Below, 14 crystals of space group R-3m are compared by their mean nearest-neighbour distance, minimum optical phonon frequency and density. Every entry is a calculated result, obtained with PET-OMAD-S in UPET.

```json
[
  {"crystal": "SrHg4S5", "mean nearest-neighbour distance (Å)": 2.7585, "min. optical phonon at Γ (cm⁻¹)": -127.07, "density (g/cm³)": 8.1},
  {"crystal": "Ge2SeS", "mean nearest-neighbour distance (Å)": 2.7046, "min. optical phonon at Γ (cm⁻¹)": -85.70, "density (g/cm³)": 5.3},
  {"crystal": "Sn2TeSe", "mean nearest-neighbour distance (Å)": 3.0252, "min. optical phonon at Γ (cm⁻¹)": 28.78, "density (g/cm³)": 6.4},
  {"crystal": "Cs4HgP2", "mean nearest-neighbour distance (Å)": 3.0468, "min. optical phonon at Γ (cm⁻¹)": 30.22, "density (g/cm³)": 4.4},
  {"crystal": "CaPb3Se2S2", "mean nearest-neighbour distance (Å)": 2.9495, "min. optical phonon at Γ (cm⁻¹)": 36.84, "density (g/cm³)": 6.9},
  {"crystal": "YScAl2P4", "mean nearest-neighbour distance (Å)": 2.5791, "min. optical phonon at Γ (cm⁻¹)": 42.88, "density (g/cm³)": 3.6},
  {"crystal": "HgPbS2", "mean nearest-neighbour distance (Å)": 2.7974, "min. optical phonon at Γ (cm⁻¹)": 56.81, "density (g/cm³)": 8.6},
  {"crystal": "CaGa2As2", "mean nearest-neighbour distance (Å)": 2.5713, "min. optical phonon at Γ (cm⁻¹)": 72.86, "density (g/cm³)": 4.8},
  {"crystal": "Al4AuPd", "mean nearest-neighbour distance (Å)": 2.5413, "min. optical phonon at Γ (cm⁻¹)": 76.33, "density (g/cm³)": 6.5},
  {"crystal": "ZnGeN2", "mean nearest-neighbour distance (Å)": 2.0770, "min. optical phonon at Γ (cm⁻¹)": 102.62, "density (g/cm³)": 7.3},
  {"crystal": "Al3Cu", "mean nearest-neighbour distance (Å)": 2.6358, "min. optical phonon at Γ (cm⁻¹)": 103.10, "density (g/cm³)": 4.1},
  {"crystal": "NaN3", "mean nearest-neighbour distance (Å)": 1.5114, "min. optical phonon at Γ (cm⁻¹)": 119.76, "density (g/cm³)": 1.8},
  {"crystal": "ZrNbC2", "mean nearest-neighbour distance (Å)": 2.2590, "min. optical phonon at Γ (cm⁻¹)": 169.34, "density (g/cm³)": 7.3},
  {"crystal": "V2AlC", "mean nearest-neighbour distance (Å)": 2.1837, "min. optical phonon at Γ (cm⁻¹)": 177.48, "density (g/cm³)": 5.0}
]
```

Knowing the minimum optical phonon frequency of a crystal in this table says little about its density. The density ranges from 1.8 g/cm³ for NaN3 to 8.6 g/cm³ for HgPbS2.

Imaginary phonon frequencies appear in the table with a minus sign. A structure with such a mode is not stable in its present form.